### Table of density, lattice parameter c, volume per atom and formation energy for crystals of space group Pmm2

Here we give the density, lattice parameter c, volume per atom and formation energy of 7 crystals of space group Pmm2. The values come from PBEsol+D3(BJ) calculations in VASP 6.6.1.

```
crystal  density (g/cm³)   c (Å)  volume per atom (Å³)  formation energy (eV/atom)
Ge7Pb                6.1  7.1437                 24.45                      0.1310
GaInSbN              6.6  5.8823                 20.08                      0.0529
Ge7Sn                5.5  7.0513                 23.88                      0.0326
SiGe7                5.0  6.8586                 22.09                      0.0137
GaInSbP              5.4  5.9728                 26.00                     -0.0690
Al4As3P              3.5  5.5687                 21.70                     -0.3955
InCuSeS              5.5  5.5479                 21.72                     -0.4387
```

In most cases, a crystal with a larger lattice parameter c also has a higher formation energy. This is a tendency, not a law. Among the departures from this tendency is SiGe7. Its lattice parameter c of 6.8586 Å exceeds the 5.8823 Å of GaInSbN, whereas its formation energy (0.0137 eV/atom) is lower than the 0.0529 eV/atom found for GaInSbN.

Keep in mind that these calculations do not show whether every crystal can be made. Some exist only on paper.